### Table of density and volume per atom for crystals that contain antimony

The table below lists density and volume per atom for 11 crystals that contain antimony, all calculated with PBE in VASP 6.6.1.

```
crystal	density (g/cm³)	volume per atom (Å³)
SnBiSbTe4 (I-4m2)	6.48	35.1
In3SbTe5Se (Cm)	6.02	32.6
SrCd2Sb2 (P-3m1)	5.88	31.4
Ga3InSb3As (P3m1)	5.28	30.0
SnSb (I-4m2)	6.85	29.1
Ge2Sb2Se5 (Cm)	5.33	27.1
Ga5Sb2As3 (Cm)	5.19	26.1
AgSb3 (Cu3Au type)	7.67	25.6
LaPd2Sb2 (P4/nmm)	8.48	23.3
Ta2NbSb (Ama2)	12.89	18.6
Al3SbN2 (P3m1)	4.08	15.7
```

The density gives little guide to the volume per atom here. Mean atomic mass in u, divided by volume per atom in Å³ and multiplied by 1.6605, gives the density in g/cm³. SnBiSbTe4 shows the largest volume per atom in the table (35.1 Å³), while Al3SbN2 shows the smallest (15.7 Å³).

Usually, volumes calculated with PBE are a little too large, so the densities are a little too low. Some of these crystals exist only on paper, and calculations like these do not tell whether all of them can be made.